**Crystals that contain tantalum compared by density and mean nearest-neighbour distance**

Using VASP with r2SCAN, density and mean nearest-neighbour distance were calculated for 9 crystals that contain tantalum. The table gives the results.

| crystal | structure | density (g/cm³) | mean nearest-neighbour distance (Å) |
|---|---|---|---|
| Ta2WMo2 | Fmmm | 14.7 | 2.73 |
| TaNbCo3Ru3 | P-4m2 | 11.9 | 2.62 |
| TaNb2P3 | Fdd2 | 8.0 | 2.53 |
| TaSi | I-4m2 | 10.4 | 2.53 |
| TiTaNb2Ni8 | R3m | 9.7 | 2.47 |
| TaSnPb2O6 | P4/mmm | 9.7 | 2.19 |
| TaAgO3 | Fd-3m | 7.9 | 2.11 |
| TaVB2 | Amm2 | 10.3 | 2.07 |
| TaNbO5 | Cmcm | 4.5 | 1.91 |

The mean nearest-neighbour distance ranges from 1.91 Å for TaNbO5 to 2.73 Å for Ta2WMo2. A higher density tends to come with a larger mean nearest-neighbour distance in this set. TaVB2 and TaNb2P3 go against this: TaVB2 has the higher density (10.3 g/cm³ against 8.0 g/cm³), yet its mean nearest-neighbour distance is smaller, 2.07 Å against 2.53 Å.

Not all of these crystals are known to be makeable. The calculations do not tell, and some exist only on paper.